### Calculated minimum direct gaps of crystals that contain chlorine

The table lists the minimum direct gaps of 8 crystals that contain chlorine, calculated with HSE06 in VASP. All crystal structures had first been relaxed with PBE+D3(BJ), and the calculations start from these. Unlike the other columns, the mean atomic mass comes from the formula alone and was not calculated.

| crystal | structure | minimum direct gap (eV) | mean atomic mass (u) |
|---|---|---|---|
| Al2Cu2Bi2S3Cl8 | P6_3/m | 2.215 | 57.6 |
| ScAuCl4 | C2/m | 2.404 | 64.0 |
| GaAuCl4 | C2/m | 2.708 | 68.1 |
| SnCl4 | C2/c | 3.530 | 52.1 |
| ZrCl4 | P2/c | 4.878 | 46.6 |
| ZrHfCl8 | P2 | 4.905 | 55.3 |
| MgB2Cl8 | P-3m1 | 4.914 | 30.0 |
| BeCl2 | Ibam | 8.114 | 26.6 |

The largest minimum direct gap belongs to BeCl2, at 8.114 eV. The smallest minimum direct gap belongs to Al2Cu2Bi2S3Cl8, at 2.215 eV. On the whole, the minimum direct gap and the mean atomic mass move in opposite directions: where the minimum direct gap is larger, the mean atomic mass is mostly lower.

The trend does not hold for GaAuCl4 and Al2Cu2Bi2S3Cl8. Although GaAuCl4 has the larger minimum direct gap, 2.708 eV compared with 2.215 eV, its mean atomic mass of 68.1 u is higher than that of Al2Cu2Bi2S3Cl8, 57.6 u. ZrCl4 and MgB2Cl8 have nearly the same minimum direct gap (4.878 eV and 4.914 eV), but clearly different values of mean atomic mass: 46.6 u and 30.0 u.